# Density and mean nearest-neighbour distance in a set of crystals of space group Imm2

The table lists 9 crystals of space group Imm2. For each, it gives the density and mean nearest-neighbour distance. All values were calculated with PBE in the unnamed code.

\begin{tabular}{lrr}
\hline
crystal & density (g/cm³) & mean nearest-neighbour distance (Å) \\
\hline
Cd2HgTe2Se & 6.1 & 2.79 \\
GaIn2N3 & 6.5 & 2.04 \\
Si3C2 & 3.0 & 1.94 \\
Mg5TeSe3S & 3.1 & 2.59 \\
ZrTi2Nb2N5 & 6.9 & 2.16 \\
In2Te3 & 5.3 & 2.81 \\
Zr2SiGeO8 & 5.2 & 1.89 \\
SiGe3Sn4O16 & 6.2 & 1.92 \\
Si3Sn2 & 4.1 & 2.54 \\
\hline
\end{tabular}

The top value of the density belongs to ZrTi2Nb2N5: 6.9 g/cm³. The bottom value belongs to Si3C2: 3.0 g/cm³. Compare the mean nearest-neighbour distance with the density. No clear pattern appears. PBE tends to overestimate volumes slightly. This makes its densities slightly too low. Keep one limit in mind. The calculations do not show which crystals can be made. Some exist only in theory.